The table contains 7 crystals of space group Imm2 together with their mean nearest-neighbour distance and density, which were calculated with CHGNet 0.3.0 in the chgnet package. Unlike the other columns, the mean atomic mass did not come from the calculations, since it follows from the formula alone.

```
crystal       mean nearest-neighbour distance (Å)  mean atomic mass (u)  density (g/cm³)
Al2In3Sb3As2                               2.6690                  91.4              4.9
AlGa2As3                                   2.4778                  65.2              4.6
SrSc2HfO6                                  2.0764                  45.2              5.8
BaCaTi2O6                                  2.0067                  36.9              4.7
Al3AsP2                                    2.3920                  36.3              2.8
SrZrAl2O6                                  1.9749                  32.9              5.1
SiGeC14                                    1.5886                  16.8              4.1
```

The largest mean nearest-neighbour distance in the table was found for Al2In3Sb3As2, at 2.6690 Å, while the smallest mean nearest-neighbour distance was that of SiGeC14, at 1.5886 Å. When the crystals were compared, those with a higher mean atomic mass mostly also had a larger mean nearest-neighbour distance. An exception to this was SrSc2HfO6: its mean atomic mass (45.2 u) was higher than that of Al3AsP2 (36.3 u), but its mean nearest-neighbour distance (2.0764 Å) was smaller than that of Al3AsP2 (2.3920 Å). The calculations did not establish whether all of the crystals can be synthesised, and some of them are known only on paper.